### Calculated density and effective hole mass of crystals of space group Cmmm

The values in the table below are the density and effective hole mass of 7 crystals of space group Cmmm, calculated with PW91 using SIESTA.

```
crystal,density (g/cm³),hole mass (mₑ)
ZrHfO4,7.156,2.04
SiSn3O8,6.100,1.68
Sr3ZrSn2O9,5.701,1.18
ZrGeO4,5.431,1.71
Y3NbO7,5.203,1.52
VGaO4,4.971,1.88
ZrTiO4,4.745,1.98
```

Of all the crystals in the table, ZrHfO4 has the highest density, at 7.156 g/cm³, while ZrTiO4 has the lowest, at 4.745 g/cm³. Between the effective hole mass and the density I can see no clear relation in this table.